This table holds calculated net spin moments per atom for 9 crystals that contain aluminium. The method was RPBE, and the program was SIESTA. Before these calculations, the geometries were relaxed with PBE. The mean atomic mass was not computed in these runs. It is set by the composition.

```
crystal              mean atomic mass (u)  net moment per atom (μB)
Al4CoRhIr2 (P4/mmm)                  81.8                     0.063
Al2CoCu (P4/mmm)                     44.1                     0.124
La2AlRuO6 (C2/m)                     50.2                     0.100
Al2CoPt (P4/mmm)                     77.0                     0.195
La2AlFeO6 (C2/m)                     45.7                     0.500
La2AlFeO6 (P4/mmm)                   45.7                     0.298
Al4CoCu2Rh (P4/mmm)                  49.6                     0.076
La2AlNiO6 (C2/m)                     45.9                     0.100
AlGaCo2Ag2O6 (Pmm2)                  43.9                     0.508
```

A higher mean atomic mass usually goes with a smaller net spin moment per atom in this table. The trend fails for Al2CoPt against La2AlNiO6. Mean atomic mass: 77.0 u and 45.9 u. Net spin moment per atom: 0.195 μB and 0.100 μB. The net spin moment per atom of Al2CoPt is larger despite the higher mean atomic mass. Al2CoCu and AlGaCo2Ag2O6 have nearly the same mean atomic mass, 44.1 u and 43.9 u. Their net spin moment per atom differs clearly: 0.124 μB against 0.508 μB.